Calculated change in volume per atom and substitution energy of point defects in crystals that contain barium

The following values of change in volume per atom and substitution energy for 16 point defects in crystals that contain barium are calculated, not measured. The calculations used SevenNet-l3i5 as implemented in SevenNet.

```
crystal       crystal structure                                                             defect  change in volume (%)  substitution energy (eV)
Ba2Hg3Pd7O14               C2/m                                         Sn-doped, cell of 26 atoms                 2.147                     -1.53
Ba2TaSnO6                P4/mmm                                         In-doped, cell of 40 atoms                -0.330                     -1.16
Ba4Ta2O9                 P6_3/m                                         Sr-doped, cell of 30 atoms                -3.404                     -0.63
BaRh2               cubic Laves                                         Sr-doped, cell of 24 atoms                -0.790                     -0.34
BaSi2                      Pnma                                         Au-doped, cell of 48 atoms                 0.292                     -0.21
BaPtP                     P2_13                                         Te-doped, cell of 24 atoms                 4.502                     -0.04
Ba2ZrHfO6                P4/mmm                                          F-doped, cell of 30 atoms                 0.662                     -0.01
BaCu2As2                 I4/mmm                                         Sb-doped, cell of 25 atoms                 2.001                      0.08
BaMn2P2                  I4/mmm                                         As-doped, cell of 25 atoms                 0.985                      0.60
Ba2IrO4                  I4/mmm                                         Se-doped, cell of 35 atoms                 3.823                      2.50
Ba2TiNbO6                P4/mmm                                         Cs-doped, cell of 30 atoms                 1.798                      2.56
BaO                   NiAs type                                         Rb-doped, cell of 36 atoms                -0.027                      2.78
BaTiO3                      R3m  K-doped, −1% biaxial strain in the (0001) plane, cell of 35 atoms                -0.255                      3.83
Ba2NbGaO6                P4/mmm                                          N-doped, cell of 40 atoms                 0.166                      4.45
Ba3ZrTi2O9                 Cmm2                                          N-doped, cell of 30 atoms                 0.452                      4.98
Ba2ZrTiO6                  P4mm                                          N-doped, cell of 40 atoms                 0.323                      5.03
```

Knowing the substitution energy of a crystal in this set gives little indication of its change in volume per atom.

These are neutral defects, with energies calculated for atoms exchanged with the pure elements.